Using Quantum ESPRESSO 7.5 at the revPBE level, the band gaps were computed for 13 crystals of space group Amm2, and the table below reports them. These calculations start from structures relaxed in a preceding step with PBEsol. No calculation is needed for the mean atomic mass, since it follows from the formula alone.

| crystal | mean atomic mass (u) | band gap (eV) |
|---|---|---|
| TaNb2Co3SiGe2 | 79.7 | 0.0 |
| BaZr3Pb2O9 | 64.6 | 3.4 |
| BaSrZr2O6 | 50.3 | 3.4 |
| TiSnO3 | 42.9 | 1.2 |
| La2Ni4SiGe3 | 75.9 | 0.0 |
| Zr3HfO8 | 48.3 | 4.2 |
| Cs2CdSnBr5Cl | 93.2 | 0.6 |
| SrZr3Pb2O9 | 61.3 | 3.3 |
| ZrTiPb2O6 | 64.9 | 2.3 |
| SrCaHf2O6 | 58.1 | 4.1 |
| CoPt5Si2Ge | 129.2 | 0.0 |
| CoRu5Si2Ge | 77.0 | 0.0 |
| CaZr3Pb2O9 | 58.1 | 3.3 |

For the 8 entries that contain oxygen, the band gap averages 3.1 eV, compared with 0.1 eV for all other entries. As a broad tendency, the crystals with a larger band gap are the ones with a lower mean atomic mass, though not in every case. One exception is BaZr3Pb2O9 compared with TiSnO3. Although the band gap of BaZr3Pb2O9 is larger, at 3.4 eV against 1.2 eV, its mean atomic mass of 64.6 u is higher than the 42.9 u of TiSnO3. Likewise, Cs2CdSnBr5Cl has a larger band gap than La2Ni4SiGe3 (0.6 eV against 0.0 eV), and still the mean atomic mass of Cs2CdSnBr5Cl is higher, with 93.2 u compared with 75.9 u. The measured band gaps are usually larger than those calculated with revPBE. Some of these crystals exist only on paper, and calculations like these cannot show whether all of them can be made.